## Ionisation energy, electron affinity and band gap across films that contain silicon

GPAW 26.7.0 calculations with LDA gave the ionisation energy, electron affinity and band gap of the 15 films that contain silicon set out in the table. The crystal structures had been relaxed beforehand with PBEsol.

| crystal | crystal structure | film | ionisation energy (eV) | electron affinity (eV) | band gap (eV) |
|---|---|---|---|---|---|
| SiC(110) | zinc blende | 7.7 Å, H-capped | 5.3 | 3.3 | 1.980 |
| Sc2Si2O7(110) | C2/m | 15.2 Å | 7.5 | 3.5 | 3.998 |
| Si3Ge(11-20) | R3m | 5.8 Å, H-capped | 4.9 | 3.5 | 1.384 |
| Si3GeSn2(100) | Imm2 | 4.1 Å, H-capped | 5.0 | 3.7 | 1.315 |
| SiGe(0001) | R-3m | 19.2 Å, H-capped | 4.6 | 3.9 | 0.701 |
| Si5Ge(010) | Imm2 | 17.4 Å, H-capped | 4.6 | 3.9 | 0.717 |
| Si3N4(0001) | P6_3/m | 5.8 Å | 6.5 | 4.1 | 2.332 |
| SiGeN2O(010) | Cc | 11.3 Å | 6.7 | 4.2 | 2.483 |
| Mg5Si5Bi2As8(11-20) | – | 10 Å, Bi at the surface | 4.6 | 4.4 | 0.240 |
| ZrSiSeO3(110) | – | 9 Å, Se at the surface | 5.6 | 4.4 | 1.173 |
| Si3SnC4(11-20) | P3m1 | 6.4 Å | 5.4 | 4.7 | 0.687 |
| SiO2(10-10) | P3_121 | 5.7 Å | 8.6 | 4.9 | 3.674 |
| ZnSiO3(100) | C2/m | 11.8 Å | 6.8 | 5.4 | 1.400 |
| Si2GeN4(010) | P2_1/m | 4.5 Å | 6.0 | 5.4 | 0.647 |
| SiGeO4(110) | I4_1md | 4.3 Å | 9.0 | 5.9 | 3.117 |

With a band gap of 1.384 eV, Si3Ge(11-20) is very near ZnSiO3(100) at 1.400 eV. The ionisation energy is another matter: 4.9 eV against 6.8 eV. By and large, the ionisation energy rises with the band gap. Crystals whose band gap is larger tend to have an ionisation energy that is higher.

Si3Ge(11-20) goes against this: its band gap is larger than that of Si2GeN4(010) (1.384 eV against 0.647 eV), yet its ionisation energy is lower (4.9 eV against 6.0 eV). The 6 crystals that contain oxygen have a mean ionisation energy of 7.4 eV, against 5.2 eV for the others.